Densities of states near the Fermi level of crystals that contain tantalum

Using LDA in SIESTA, we computed the densities of states near the Fermi level of 17 crystals that contain tantalum. The table summarizes what came out. Before these calculations, all structures had been relaxed with PBEsol. The mean atomic mass is listed for reference only. It is taken from the formula and was not calculated.

```
crystal      structure  mean atomic mass (u)  DOS within 0.2 eV of the Fermi level (states/eV per atom)
Ta3Au            Pm-3n                184.95                                                       1.40
TaNbMo4          F-43m                109.61                                                       1.17
Ta3Si            Pm-3n                142.73                                                       1.06
TaW               Cmm2                182.39                                                       0.71
TaIr6SiGe          P-6                159.44                                                       0.67
Ti2Ta2Al5Ni       P4mm                 65.12                                                       0.59
TaNbN           P4/nmm                 95.95                                                       0.54
TaNbVC3           Imm2                 60.14                                                       0.44
Hf2TiTaN4         Cmmm                 80.23                                                       0.39
TaSi2           P6_222                 79.04                                                       0.37
TiTaWC3           P3m1                 74.78                                                       0.34
TaNbC2          P4/nmm                 74.47                                                       0.34
ZrTaC2            R-3m                 74.05                                                       0.28
TaSiC2            R-3m                 58.26                                                       0.26
Hf2TaC3          P-3m1                 95.66                                                       0.23
TaAl3           I4/mmm                 65.47                                                       0.16
Ta2Nb3N5         P-6m2                 71.07                                                       0.09
```

The table shows a positive tendency between mean atomic mass and density of states near the Fermi level. A higher mean atomic mass mostly comes with a higher density of states near the Fermi level. A counterexample: Hf2TaC3 (mean atomic mass 95.66 u, density of states near the Fermi level 0.23 states/eV per atom) and Ti2Ta2Al5Ni (mean atomic mass 65.12 u, density of states near the Fermi level 0.59 states/eV per atom). The mean atomic mass of Hf2TaC3 is higher, yet its density of states near the Fermi level is lower. Group the rows into the 6 crystals that contain carbon and the rest. The first group has a mean density of states near the Fermi level of 0.32 states/eV per atom, the second a mean of 0.65 states/eV per atom.